For 10 crystals of space group Pm, the table lists band gaps. These are calculated values, obtained with PBE0@PBE in GPAW. The structures had already been relaxed with PBE+D3(BJ) before any of these calculations. I worked out the mean atomic mass from each formula, so it isn't a product of the calculations.

| crystal | mean atomic mass (u) | band gap (eV) |
|---|---|---|
| NbAlBr2N2 | 51.3 | 3.04 |
| Mo2SeS3 | 61.2 | 1.90 |
| GaInSeS | 73.9 | 2.10 |
| Bi3SbTe3Se3 | 136.8 | 1.26 |
| Sb7AsS12 | 65.6 | 2.24 |
| W4Se3S5 | 94.4 | 1.92 |
| NaSbBr2Cl2 | 62.6 | 3.27 |
| ZrHfS6 | 57.8 | 2.72 |
| Bi2Sb2Te2Se3S | 118.6 | 1.09 |
| Bi2Sb2Te3Se3 | 128.1 | 0.73 |

The band gap is largest for NaSbBr2Cl2, at 3.27 eV, and smallest for Bi2Sb2Te3Se3, at 0.73 eV. Broadly, the larger the band gap, the lower the mean atomic mass, though the rule is not strict.

The trend breaks down for GaInSeS and Mo2SeS3. Although GaInSeS has the larger band gap of the two (2.10 eV and 1.90 eV), its mean atomic mass is higher than that of Mo2SeS3 (73.9 u and 61.2 u). NaSbBr2Cl2 is another exception: its band gap is larger than that of ZrHfS6 (3.27 eV against 2.72 eV), yet its mean atomic mass is higher (62.6 u against 57.8 u). Averaged over the 3 crystals that contain tellurium, the band gap is 1.03 eV. For the others it is 2.46 eV.

Calculations of this kind can't tell us whether all of these crystals can actually be made, and some of them exist only on paper.